### Overview of crystals that contain silicon with calculated volume per atom and density

Below are 14 crystals that contain silicon, each with its volume per atom and density as calculated with RPBE in VASP 6.6.1.

<table>
<tr><th>crystal</th><th>structure</th><th>volume per atom (Å³)</th><th>density (g/cm³)</th></tr>
<tr><td>SiO2</td><td>P6_422</td><td>14.22</td><td>2.3</td></tr>
<tr><td>ScSi2</td><td>P6/mmm</td><td>17.41</td><td>3.2</td></tr>
<tr><td>SiO2</td><td>rutile</td><td>8.19</td><td>4.1</td></tr>
<tr><td>ZrSiO4</td><td>I4_1/amd</td><td>11.41</td><td>4.4</td></tr>
<tr><td>HfIn4SiO6</td><td>P312</td><td>22.73</td><td>4.6</td></tr>
<tr><td>ZrSiS</td><td>P4/nmm</td><td>17.47</td><td>4.8</td></tr>
<tr><td>HfIn4SiO6</td><td>P1</td><td>21.45</td><td>4.9</td></tr>
<tr><td>LaRuSi3</td><td>I4mm</td><td>18.50</td><td>5.8</td></tr>
<tr><td>SrAuSi3</td><td>I4mm</td><td>20.17</td><td>6.1</td></tr>
<tr><td>MoSi2</td><td>P6_222</td><td>13.69</td><td>6.2</td></tr>
<tr><td>HfIn4SiO6</td><td>C2</td><td>16.22</td><td>6.5</td></tr>
<tr><td>Ni3Si</td><td>Cu3Au type</td><td>11.03</td><td>7.7</td></tr>
<tr><td>TaSi2</td><td>P6_422</td><td>14.84</td><td>8.8</td></tr>
<tr><td>WSi2</td><td>P6_222</td><td>13.77</td><td>9.6</td></tr>
</table>

The largest volume per atom belongs to HfIn4SiO6 (P312) (22.73 Å³), the smallest to SiO2 (rutile) (8.19 Å³). We find no clear link between the density and the volume per atom in this set. The density depends on two quantities only: the mean atomic mass and the volume per atom. Their quotient, in u per Å³, times 1.6605 yields g/cm³. The density hardly separates SrAuSi3 (6.1 g/cm³) from MoSi2 (6.2 g/cm³), while the volume per atom does: 20.17 Å³ against 13.69 Å³. Averaged over the 3 crystals that contain indium, the volume per atom is 20.13 Å³, compared with 14.61 Å³ for the rest.